**Minimum direct gaps for a set of crystals of space group I-4m2**

Calculations with r2SCAN in VASP provided the minimum direct gaps of 14 crystals of space group I-4m2, which are summarized in the table below. Before these calculations, all structures were relaxed with PBEsol. Only the mean atomic mass is not a calculated quantity here. It is fixed by the formula.

| crystal | minimum direct gap (eV) | mean atomic mass (u) |
|---|---|---|
| Ga3Sb2P | 0.47 | 80.6 |
| Al5SbAs4 | 1.53 | 55.6 |
| Al3Sb2P | 1.19 | 59.2 |
| Cd7Se2S5 | 1.36 | 78.9 |
| Al3As2N | 0.70 | 40.8 |
| RbGaH4 | 4.35 | 26.5 |
| GaIn2AsP2 | 0.90 | 72.7 |
| Ga5SbAs4 | 0.58 | 77.0 |
| LaMg2TaN4 | 0.91 | 53.1 |
| Mg5TeS4 | 2.54 | 37.7 |
| B3Sb2P | 0.44 | 51.2 |
| AlGa2AsP2 | 1.81 | 50.5 |
| AlB2N3 | 4.14 | 15.1 |
| Sc2GeTe4 | 0.42 | 96.1 |

The largest minimum direct gap in the table belongs to RbGaH4, at 4.35 eV, and the smallest to Sc2GeTe4, at 0.42 eV. There is a general tendency for the minimum direct gap to be smaller in crystals whose mean atomic mass is higher. Against this trend, Cd7Se2S5 has a higher mean atomic mass than B3Sb2P (78.9 u versus 51.2 u), and still the minimum direct gap of Cd7Se2S5 is larger: 1.36 eV against 0.44 eV.

These calculations say nothing about whether all of the crystals can be made, and some of them have so far been described only on paper.